**Table of band gap, ionisation energy and electron affinity for films with (100) faces**

Here I have collected band gap, ionisation energy and electron affinity for 8 films with (100) faces. All values were calculated with HSE06, using the unnamed plane-wave code. The structures used here come from earlier relaxations with r2SCAN.

| crystal | crystal structure | film | band gap (eV) | ionisation energy (eV) | electron affinity (eV) |
|---|---|---|---|---|---|
| In2AgAsSe2(100) | I-4m2 | 8.5 Å | 0.513 | 5.0 | 4.5 |
| CuSbS2(100) | Pnma | 15.0 Å | 0.932 | 5.6 | 4.7 |
| FeAsSe(100) | P2_1/c | 10.7 Å | 1.006 | 5.4 | 4.4 |
| Cu2GeTeS2(100) | Imm2 | 3.9 Å | 1.405 | 5.4 | 4.0 |
| Ag2S3(100) | Fdd2 | 9.0 Å | 1.648 | 6.1 | 4.5 |
| Cu2GeS3(100) | Imm2 | 3.7 Å | 1.932 | 5.7 | 3.7 |
| ZnHg2TeS2(100) | Imm2 | 4.3 Å | 2.506 | 6.0 | 3.5 |
| Li2MgZrO4(100) | I-4m2 | 6.3 Å | 4.515 | 6.0 | 1.5 |

Of all entries, Ag2S3(100) shows the highest ionisation energy (6.1 eV) and In2AgAsSe2(100) the lowest (5.0 eV). On the whole, the ionisation energy rises with the band gap: where the band gap is larger, the ionisation energy is mostly higher too. The tendency does not hold for Cu2GeTeS2(100) and CuSbS2(100). Although Cu2GeTeS2(100) has the larger band gap, 1.405 eV compared with 0.932 eV, its ionisation energy of 5.4 eV is lower than the 5.6 eV of CuSbS2(100).